## Table of minimum direct gap and mean nearest-neighbour distance for crystals of four elements

For this part of the report, 16 crystals of four elements were calculated with PBE+D3(BJ) in VASP, and their minimum direct gap and mean nearest-neighbour distance are given in the table.

| crystal | structure | minimum direct gap (eV) | mean nearest-neighbour distance (Å) |
|---|---|---|---|
| BiSb3Te4Se2 | R3m | 0.18 | 3.002 |
| BiSbTe2S | Cm | 0.26 | 2.917 |
| Sb2As2Te5Se | R3m | 0.21 | 2.909 |
| InBi2SbSe6 | R3m | 0.32 | 2.834 |
| Y3InSe3S3 | R3m | 1.76 | 2.709 |
| Cd3HgBr3Cl5 | Cm | 2.38 | 2.697 |
| ZrSnSe2S2 | P-3m1 | 0.81 | 2.636 |
| AlGa2InTe4 | P3m1 | 0.58 | 2.636 |
| HfSn3Se4S4 | Pm | 0.77 | 2.615 |
| SnPbAsP | R3m | 0.65 | 2.593 |
| Mg2Cd2TeS3 | P3m1 | 0.39 | 2.522 |
| Cu2SiP2Cl2 | Fmm2 | 0.75 | 2.150 |
| LiGaNCl | R3m | 2.37 | 2.125 |
| Mg2CdSn5O8 | Pm | 1.03 | 2.113 |
| ZrGe2SnO8 | Pmm2 | 0.88 | 1.941 |
| Al2AsPO8 | P222 | 3.60 | 1.684 |

The largest minimum direct gap in the table was found for Al2AsPO8, at 3.60 eV, while the smallest minimum direct gap was that of BiSb3Te4Se2, at 0.18 eV. Crystals with a larger minimum direct gap tended to have a smaller mean nearest-neighbour distance. Y3InSe3S3 and Mg2Cd2TeS3 went against this. With 1.76 eV, Y3InSe3S3 had a larger minimum direct gap than Mg2Cd2TeS3, which had 0.39 eV. Even so, the mean nearest-neighbour distance of Y3InSe3S3, 2.709 Å, was larger than that of Mg2Cd2TeS3, 2.522 Å. A second departure from the tendency appeared for Cd3HgBr3Cl5 against Cu2SiP2Cl2. The larger minimum direct gap belonged to Cd3HgBr3Cl5 (2.38 eV, compared with 0.75 eV for Cu2SiP2Cl2), but the mean nearest-neighbour distance we calculated for Cd3HgBr3Cl5 (2.697 Å) is larger than that for Cu2SiP2Cl2 (2.150 Å). The mean minimum direct gap was 0.24 eV for the 4 crystals that contain antimony and 1.33 eV for the remaining ones.